# Table of onset of strong absorption, median optical transition energy and refractive index at 589 nm for crystals that contain gallium

The table contains 6 crystals that contain gallium. For each crystal it shows the onset of strong absorption, median optical transition energy and refractive index at 589 nm, calculated with TASK in VASP 6.6.1. All structures had first been relaxed with r2SCAN. The properties were then calculated with another method.

```
crystal      structure  onset of absorption above 10 per μm (eV)  median optical transition energy (eV)  refractive index at 589 nm
AlGa4In3As8         Pm                                       2.6                                  4.763                        3.34
AlGa4In3Sb8         Pm                                       2.1                                  3.861                        3.78
AlGa4In3N8          Pm                                       3.6                                  8.207                        2.44
Ga2S3               Cc                                       4.4                                  7.571                        2.31
La2AlGaO6          R-3                                       6.0                                 10.567                        1.99
AlGa4In3P8          Pm                                       3.3                                  5.433                        3.03
```

AlGa4In3Sb8 has the highest refractive index at 589 nm, 3.78. La2AlGaO6 has the lowest, 1.99. The ranking by refractive index at 589 nm and the ranking by onset of strong absorption are mirror images of each other for all crystals in the table. Consider the series AlGa4In3N8 2.44, AlGa4In3P8 3.03, AlGa4In3As8 3.34, AlGa4In3Sb8 3.78. One element is replaced by the next one down the same group, and each time the refractive index at 589 nm increases.